**Calculated change in volume per atom, substitution energy and maximum gap near the Fermi level of point defects in crystals that contain oxygen**

Calculated values of change in volume per atom, substitution energy and maximum gap near the Fermi level are given for 13 point defects in crystals that contain oxygen. All calculations were carried out in the unnamed code at the r2SCAN level.

```
crystal	crystal structure	defect	change in volume (%)	substitution energy (eV)	max. gap near the Fermi level (eV)
BaWO4	I4_1/a	Ca-doped, cell of 24 atoms	-5.66	0.603	5.02
Y2O3	Ia-3	Pd-doped, cell of 40 atoms	-1.22	9.505	1.65
Mg2ZnCdO4	P3m1	N-doped, cell of 32 atoms	-0.30	4.669	1.35
Ba2NbGaO6	P4/mmm	F-doped, cell of 40 atoms	0.35	-0.922	1.26
Cu2O	Pn-3m	Rh-doped, cell of 24 atoms	0.49	1.146	0.28
TiO2	I4_1/amd	Zn-doped, cell of 30 atoms	0.78	9.808	2.56
MgZn2O3	P3m1	Ag-doped, cell of 48 atoms	1.21	4.216	1.26
Ta2O5	C2/c	Ce-doped, cell of 42 atoms	2.63	2.161	2.21
ZrO2	P2_1/c	Ce-doped, cell of 24 atoms	3.02	0.827	2.33
SrTiO3	I4/mcm	Gd-doped, cell of 40 atoms	4.13	3.814	2.18
Ca3GeO	Pm-3m	S-doped, cell of 40 atoms	4.41	3.734	0.27
BaTiO3	Amm2	Gd-doped, cell of 40 atoms	4.79	2.577	2.98
SnO2	Pbcn	P-doped, cell of 24 atoms	7.89	6.329	0.74
```

When the crystals are ordered by change in volume per atom, the values of the maximum gap near the Fermi level show no clear trend. When the table is divided into the 3 crystals that contain barium and the rest, mean values of the maximum gap near the Fermi level of 3.09 eV and 1.48 eV are found. The maximum gap near the Fermi level ranges from 0.27 eV for S-doped Ca3GeO to 5.02 eV for Ca-doped BaWO4.